Crystals that contain tin: maximum zone-centre phonon frequency without LO shift and density

The data cover 16 crystals that contain tin. Their maximum zone-centre phonon frequency without LO shift and density were computed in MACE 0.3.16 at the MACE-MPA-0 level. The column with the mean atomic mass comes from the formula alone.

```
crystal                max. phonon at Γ, no LO shift (cm⁻¹)  mean atomic mass (u)  density (g/cm³)
Ca2TiSnO6 (Fm-3m)                                       834                    34             4.52
KAlSn2O6 (P4/mmm)                                       810                    40             5.06
Ti2Sn3O10 (Cmmm)                                        732                    41             5.74
HfTiSiSnO8 (Pmmm)                                       855                    42             6.23
Hf2SnPb3O9 (P4/mmm)                                     731                    83             9.65
Sn4PbS5 (I4/mmm)                                        242                    84             5.48
ZnSnSe2 (R-3m)                                          142                    86             6.08
Cu2AgSn (P2_1/m)                                        167                    88             9.13
NiSn (NiAs type)                                        233                    89             8.34
LiIn2Sn (Heusler)                                       163                    89             5.76
Ge2Sn2Pb3C3 (P3m1)                                      475                   104             7.80
ZrPdSn (half-Heusler)                                   178                   105             8.05
In3AuSn (Cm)                                            114                   132             8.60
LiAu2Sn2Pb (R3m)                                        229                   141             9.35
AgAuSn6Bi2 (C2)                                         118                   144             8.67
Ag2Au7Sn3 (P3m1)                                        118                   163            13.66
```

Among these crystals, the density is highest for Ag2Au7Sn3 (13.66 g/cm³). It is lowest for Ca2TiSnO6 (4.52 g/cm³). The mean atomic mass mostly rises with the density. Crystals with a higher density usually show a higher mean atomic mass. Hf2SnPb3O9 and Ge2Sn2Pb3C3 go against this tendency. Hf2SnPb3O9 has the higher density of the two (9.65 g/cm³ against 7.80 g/cm³). Yet its mean atomic mass is lower (83 u against 104 u). The lower density of Ge2Sn2Pb3C3 comes from the room its atoms take up. Its volume per atom is 22.15 Å³, against 14.24 Å³ for Hf2SnPb3O9. The heavier atoms of Ge2Sn2Pb3C3 do not offset this. Density is mass over volume, so this is the entire reason.

Some crystals in this list exist only on paper. The calculations do not show whether they can be made.